### Maximum gap near the Fermi level and defect formation energy of point defects in crystals that contain indium

For 12 point defects in crystals that contain indium, the table reports the maximum gap near the Fermi level and defect formation energy. These are calculated values: GPAW was used with r2SCAN throughout.

| crystal | crystal structure | defect | max. gap near the Fermi level (eV) | defect formation energy (eV) |
|---|---|---|---|---|
| Al4InAs2P3 | R3m | P vacancy (next to 3 Al and 1 In), cell of 29 atoms | 0.4 | 4.19 |
| AlGa2InAs4 | Pm | Al vacancy, cell of 31 atoms | 0.5 | 3.99 |
| AlIn2As3 | I-4m2 | Al interstitial, cell of 31 atoms | 0.4 | 3.45 |
| InP | zinc blende | P vacancy, cell of 31 atoms | 1.0 | 3.21 |
| AlIn3P4 | P-43m | P interstitial, cell of 33 atoms | 0.5 | 3.05 |
| AlIn3N4 | Pm | In-on-Al antisite, cell of 32 atoms | 0.6 | 2.61 |
| In2Ge2O7 | Fd-3m | O interstitial, cell of 45 atoms | 2.3 | 2.23 |
| Al2InSb3 | I-4m2 | H interstitial, cell of 31 atoms | 0.6 | 1.53 |
| MgAlInO4 | Imma | O interstitial, cell of 29 atoms | 3.3 | 1.28 |
| AlIn4As4P | Cm | Al-on-In antisite (site 2 of 4), cell of 30 atoms | 0.7 | -0.44 |
| AlIn4AsP4 | R3m | Al-on-In antisite (site 3 of 4), cell of 30 atoms | 1.0 | -0.61 |
| Al3InN4 | P-43m | Al-on-In antisite, cell of 32 atoms | 3.2 | -3.33 |

The P vacancy in Al4InAs2P3 has the highest defect formation energy in this set, 4.19 eV, while the Al-on-In antisite in Al3InN4 has the lowest, -3.33 eV. Crystals with a higher defect formation energy mostly have a smaller maximum gap near the Fermi level, though not in every case. The P vacancy in InP and the H interstitial in Al2InSb3 go against this tendency. The defect formation energy of the P vacancy in InP (3.21 eV) is higher than that of the H interstitial in Al2InSb3 (1.53 eV), yet its maximum gap near the Fermi level (1.0 eV) is larger than the maximum gap near the Fermi level of the H interstitial in Al2InSb3 (0.6 eV). The same kind of exception appears for the O interstitial in In2Ge2O7 and the Al-on-In antisite in AlIn4As4P. Although the O interstitial in In2Ge2O7 has the higher defect formation energy, with 2.23 eV against -0.44 eV, the maximum gap near the Fermi level of the O interstitial in In2Ge2O7 is larger, at 2.3 eV compared with 0.7 eV for the Al-on-In antisite in AlIn4As4P.